## Calculated values of lattice thermal conductivity at 300 K, longitudinal speed of sound and elastic constant C11 across crystals of space group P3m1

For 8 crystals of space group P3m1, the table reports the lattice thermal conductivity at 300 K, longitudinal speed of sound and elastic constant C11. All entries come from PET-OMat-S+D3(BJ) calculations that we run in UPET.

| crystal | lattice thermal conductivity at 300 K (W/(m K)) | longitudinal speed of sound (km/s) | C11 (GPa) |
|---|---|---|---|
| Ga5InSb6 | 5.98 | 3.8 | 83 |
| Ga4In2Sb3As3 | 11.43 | 4.1 | 97 |
| Zn2TeS | 7.25 | 4.2 | 93 |
| Ga5InAs6 | 13.57 | 4.5 | 110 |
| GaInBP3 | 8.96 | 5.5 | 134 |
| Ga5InP6 | 40.49 | 5.6 | 137 |
| Zn2BeS3 | 22.27 | 6.0 | 138 |
| Al3As2P | 50.10 | 6.3 | 141 |

- The elastic constant C11 and the longitudinal speed of sound follow a common trend: where the elastic constant C11 is higher, the longitudinal speed of sound is usually higher too.
- Compared with Zn2TeS, Ga4In2Sb3As3 has a higher elastic constant C11 (97 GPa against 93 GPa), yet a lower longitudinal speed of sound (4.1 km/s against 4.2 km/s), contrary to the trend.
- Of all entries, Al3As2P shows the highest elastic constant C11, at 141 GPa, while Ga5InSb6 shows the lowest elastic constant C11, at 83 GPa.
- The 3 crystals that contain phosphorus have a mean elastic constant C11 of 137 GPa, and the remaining ones a mean elastic constant C11 of 104 GPa.
- Along the series Ga5InP6 137 GPa, Ga5InAs6 110 GPa, Ga5InSb6 83 GPa, only one element changes, moving down a group, and the elastic constant C11 falls at each step.